Below are effective electron mass, minimum direct gap and effective hole mass for 6 crystals that contain chlorine. All numbers come from our own PBE+D3(BJ) calculations in VASP 6.6.1. We take structures that were relaxed beforehand with PBEsol, not with the method of these calculations.

| crystal | electron mass (mₑ) | minimum direct gap (eV) | hole mass (mₑ) |
|---|---|---|---|
| Cs2Pb2Br3Cl3 (P-4m2) | 0.23 | 1.735 | 0.16 |
| CsRbPb2Cl6 (P4/mmm) | 0.26 | 1.948 | 0.18 |
| Cu2ICl (P3m1) | 0.21 | 0.568 | 0.49 |
| Ag5BrCl4 (I4/mmm) | 0.25 | 2.316 | 0.50 |
| Li5BrCl4 (I4/mmm) | 0.45 | 6.088 | 0.97 |
| K6ICl5 (Cmmm) | 0.42 | 4.645 | 1.50 |

The table shows the minimum direct gap mostly following the effective electron mass: larger effective electron mass, larger minimum direct gap. Not every pair follows the pattern. For CsRbPb2Cl6 and Ag5BrCl4, the effective electron masses are 0.26 mₑ and 0.25 mₑ, so CsRbPb2Cl6 has the larger effective electron mass, yet the minimum direct gaps are 1.948 eV and 2.316 eV, and the minimum direct gap of CsRbPb2Cl6 is the smaller one. Li5BrCl4 has the largest minimum direct gap in the table, at 6.088 eV, and Cu2ICl the smallest, at 0.568 eV.